# Crystals that contain copper: net spin moments per atom

For 13 crystals that contain copper, we calculated the net spin moments per atom with r2SCAN, running GPAW. Here is what came out. The crystal structures were relaxed beforehand with PBE. The mean atomic mass needs no calculation, since the formula fixes it.

| crystal | structure | net moment per atom (μB) | mean atomic mass (u) |
|---|---|---|---|
| CoCu | I4_1/amd | 0.951 | 61.2 |
| Co3CuAg2 | P3m1 | 0.946 | 76.0 |
| CrCuS2 | R3m | 0.750 | 44.9 |
| MnZnAlCu | P4mm | 0.733 | 52.7 |
| NiCu | R-3m | 0.229 | 61.1 |
| RbScCuN2 | P-4m2 | 0.191 | 44.4 |
| CeZnCuP2 | P3m1 | 0.189 | 66.2 |
| TiCu | C2/m | 0.151 | 55.7 |
| CeCu2Ge2 | I4/mmm | 0.133 | 82.5 |
| CeCu2SiGe | I4mm | 0.114 | 73.6 |
| CeYZn2Cu2P4 | Pm | 0.090 | 61.1 |
| Ti2Al2Ni2CuRu | P4mm | 0.074 | 54.0 |
| CeYCu4Si2Ge2 | P4mm | 0.051 | 68.5 |

The net spin moment per atom is largest for CoCu and smallest for CeYCu4Si2Ge2, with values of 0.951 μB and 0.051 μB. Across these crystals, the mean atomic mass does not follow the net spin moment per atom in any obvious direction. The 5 crystals that contain cerium have a mean net spin moment per atom of 0.115 μB, compared with 0.503 μB for the rest. Compare RbScCuN2 and CeZnCuP2. Their net spin moment per atom values, 0.191 μB and 0.189 μB, are nearly equal, whereas their mean atomic mass values, 44.4 u and 66.2 u, are clearly apart.